**Table of maximum shift of a host atom and outward shift of the neighbours for indium vacancies in crystals that contain arsenic**

The maximum shift of a host atom and outward shift of the neighbours listed here for 13 indium vacancies in crystals that contain arsenic are calculated values (GFN1-xTB, tblite).

```
crystal     crystal structure                                                                defect  max. shift of a host atom (Å)  mean outward shift of neighbours (Å)
InAs                 wurtzite  In vacancy, −3% biaxial strain in the (0001) plane, cell of 35 atoms                          0.979                                -0.700
GaIn2AsP2                P3m1                   In vacancy (next to 3 As and 1 P), cell of 23 atoms                          0.970                                -0.764
Al2In2As3P                R3m                   In vacancy (next to 1 As and 3 P), cell of 31 atoms                          0.720                                -0.336
In4SbAsP2                Amm2                   In vacancy (next to 2 As and 2 P), cell of 31 atoms                          0.706                                -0.212
Ga3InAs4                 Amm2                                          In vacancy, cell of 31 atoms                          0.538                                -0.398
AlGa2InAs4              P-4m2                                          In vacancy, cell of 63 atoms                          0.424                                -0.407
In4AsP3                  P3m1                            In vacancy (site 4 of 4), cell of 31 atoms                          0.384                                -0.093
In3AsP2                  P3m1                   In vacancy (next to 3 As and 1 P), cell of 23 atoms                          0.320                                -0.292
In6As5P                    Cm                            In vacancy (site 6 of 6), cell of 23 atoms                          0.309                                -0.221
Ga3In3AsP5               P3m1                            In vacancy (next to 4 P), cell of 35 atoms                          0.248                                -0.245
Ga2InAsP2                  Cm                                          In vacancy, cell of 35 atoms                          0.195                                -0.158
In6SbAsP4                C222                            In vacancy (next to 4 P), cell of 23 atoms                          0.149                                 0.045
In5AsP4                    Cm                            In vacancy (site 4 of 5), cell of 29 atoms                          0.116                                -0.075
```

The outward shift of the neighbours ranges from -0.764 Å for the In vacancy in GaIn2AsP2 to 0.045 Å for the In vacancy in In6SbAsP4. Sorting by outward shift of the neighbours roughly reverses the order by maximum shift of a host atom, with smaller maximum shifts of a host atom mostly among crystals of larger outward shift of the neighbours.

An exception: the In vacancy in In4SbAsP2 has a larger outward shift of the neighbours than the In vacancy in In3AsP2 (-0.212 Å against -0.292 Å), yet its maximum shift of a host atom is larger (0.706 Å against 0.320 Å). The same deviation occurs for the In vacancy in In4AsP3 and the In vacancy in Ga3In3AsP5. With -0.093 Å against -0.245 Å, the In vacancy in In4AsP3 has the larger outward shift of the neighbours, yet its maximum shift of a host atom of 0.384 Å is larger than the 0.248 Å of the In vacancy in Ga3In3AsP5. Mean outward shift of the neighbours: -0.235 Å for the 10 crystals that contain phosphorus, -0.502 Å for the remaining ones.